Calculations with rVV10 in VASP 6.6.1 gave the maximum zone-centre phonon frequency without LO shift, formation energy and lattice parameter a shown here. The set covers 6 crystals of space group P4mm.

| crystal | max. phonon at Γ, no LO shift (cm⁻¹) | formation energy (eV/atom) | a (Å) |
|---|---|---|---|
| Ca2TiSnO6 | 802.43 | −2.81 | 3.8221 |
| BaSnO2 | 308.10 | −2.07 | 4.3651 |
| SnPbO2 | 412.08 | −1.38 | 3.9695 |
| GeSnO2 | 444.73 | −1.34 | 3.7764 |
| ZnSnO2 | 503.42 | −1.28 | 3.9276 |
| CuSnO2 | 514.53 | −0.98 | 3.8963 |

Top of the range in lattice parameter a: BaSnO2, 4.3651 Å. Bottom: GeSnO2, 3.7764 Å. A larger lattice parameter a usually goes with a lower maximum zone-centre phonon frequency without LO shift in this table. The trend fails for CuSnO2 against GeSnO2. Lattice parameter a: 3.8963 Å and 3.7764 Å. Maximum zone-centre phonon frequency without LO shift: 514.53 cm⁻¹ and 444.73 cm⁻¹. The maximum zone-centre phonon frequency without LO shift of CuSnO2 is higher despite the larger lattice parameter a.